Here are mean nearest-neighbour distance and formation energy for 11 crystals that contain tantalum. None of these are measured. They were calculated with PBE in CP2K. Note on the mass column: it is taken from the formula, not from the calculations.

```
crystal        structure  mean nearest-neighbour distance (Å)  mean atomic mass (u)  formation energy (eV/atom)
ScTaO4              C2/c                               1.9387                 48.32                     -3.1943
KTaO3               Amm2                               2.1197                 53.61                     -2.7412
KLiTa2O6            Pmm2                               2.0205                 50.39                     -2.7332
Li2TaNbO6             R3                               1.9376                 38.37                     -2.6706
Ba2TaBiO6         P4/mmm                               2.2731                 76.06                     -2.3983
TaAlSn2O6         P4/mmm                               2.0926                 54.13                     -2.1522
TaFePb2O6           Pmm2                               2.0454                 74.72                     -1.7747
TaInBiSbO8            Cm                               2.0324                 62.88                     -1.6716
TaNb4N5             R-3m                               2.1962                 62.26                     -1.0344
TaVWC3              P3m1                               2.1556                 75.29                     -0.3564
HfTa2NbGa2Co6       P3m1                               2.5139                 93.86                     -0.2732
```

The largest mean nearest-neighbour distance in the table belongs to HfTa2NbGa2Co6. The smallest belongs to Li2TaNbO6. As a rule, a higher mean atomic mass comes with a larger mean nearest-neighbour distance. The rule is not strict. TaInBiSbO8 and KTaO3 are one exception. The mean atomic mass of TaInBiSbO8 is higher (62.88 u against 53.61 u). But its mean nearest-neighbour distance is smaller (2.0324 Å against 2.1197 Å). Compare also TaFePb2O6 with TaNb4N5. The mean atomic mass is higher for TaFePb2O6 (74.72 u) than for TaNb4N5 (62.26 u). The mean nearest-neighbour distance of TaFePb2O6 (2.0454 Å) is nevertheless smaller than that of TaNb4N5 (2.1962 Å).